Computed minimum direct gap, mean nearest-neighbour distance and surface energy in films with (010) faces

For this exercise I calculated the minimum direct gap, mean nearest-neighbour distance and surface energy of 13 films with (010) faces with LDA, running SIESTA 5.4.2, and collected the results in the table below.

```json
[
  {"crystal": "TaVO5(010)", "crystal structure": "P2_1/m", "film": "9.3 Å", "minimum direct gap (eV)": 1.00, "mean nearest-neighbour distance (Å)": 1.7893, "surface energy (J/m²)": 0.93},
  {"crystal": "LiGaO2(010)", "crystal structure": "Pna2_1", "film": "9.6 Å", "minimum direct gap (eV)": 2.85, "mean nearest-neighbour distance (Å)": 1.8316, "surface energy (J/m²)": 1.64},
  {"crystal": "SnSiO4(010)", "crystal structure": "Cmmm", "film": "9.7 Å", "minimum direct gap (eV)": 1.23, "mean nearest-neighbour distance (Å)": 1.8407, "surface energy (J/m²)": 1.63},
  {"crystal": "SrW2O6(010)", "crystal structure": "C2/m", "film": "13.2 Å", "minimum direct gap (eV)": 1.39, "mean nearest-neighbour distance (Å)": 1.9289, "surface energy (J/m²)": 1.37},
  {"crystal": "HfO2(010)", "crystal structure": "P2_1/c", "film": "7.8 Å", "minimum direct gap (eV)": 2.23, "mean nearest-neighbour distance (Å)": 1.9894, "surface energy (J/m²)": 3.12},
  {"crystal": "ZrHf3O8(010)", "crystal structure": "Cmmm", "film": "10.4 Å", "minimum direct gap (eV)": 2.83, "mean nearest-neighbour distance (Å)": 1.9999, "surface energy (J/m²)": 1.48},
  {"crystal": "ZrHfO4(010)", "crystal structure": "Pc", "film": "10.1 Å", "minimum direct gap (eV)": 3.49, "mean nearest-neighbour distance (Å)": 2.0424, "surface energy (J/m²)": 2.23},
  {"crystal": "Cd2SnO4(010)", "crystal structure": "Pbam", "film": "5.0 Å", "minimum direct gap (eV)": 0.92, "mean nearest-neighbour distance (Å)": 2.0886, "surface energy (J/m²)": 1.34},
  {"crystal": "Ca2SnO4(010)", "crystal structure": "Pbam", "film": "9.7 Å", "minimum direct gap (eV)": 2.72, "mean nearest-neighbour distance (Å)": 2.1208, "surface energy (J/m²)": 1.58},
  {"crystal": "K2PdO2(010)", "crystal structure": "Immm", "film": "7.9 Å", "minimum direct gap (eV)": 0.39, "mean nearest-neighbour distance (Å)": 2.1919, "surface energy (J/m²)": 0.77},
  {"crystal": "Zn2SeS(010)", "crystal structure": "Pmc2_1", "film": "20.5 Å", "minimum direct gap (eV)": 1.81, "mean nearest-neighbour distance (Å)": 2.3384, "surface energy (J/m²)": 0.56},
  {"crystal": "Ga3AsP2(010)", "crystal structure": "Imm2", "film": "11.7 Å", "minimum direct gap (eV)": 1.56, "mean nearest-neighbour distance (Å)": 2.3538, "surface energy (J/m²)": 1.00},
  {"crystal": "Zn2CdHg3Te6(010)", "crystal structure": "Cm", "film": "13.4 Å", "minimum direct gap (eV)": 1.19, "mean nearest-neighbour distance (Å)": 2.6701, "surface energy (J/m²)": 0.34}
]
```

Crystals with a larger minimum direct gap mostly have a higher surface energy as well. There are exceptions, such as Zn2SeS(010) and Cd2SnO4(010): Zn2SeS(010) has the larger minimum direct gap (1.81 eV against 0.92 eV), yet its surface energy is lower (0.56 J/m² against 1.34 J/m²). The largest minimum direct gap in the table belongs to ZrHfO4(010) (3.49 eV), the smallest to K2PdO2(010) (0.39 eV).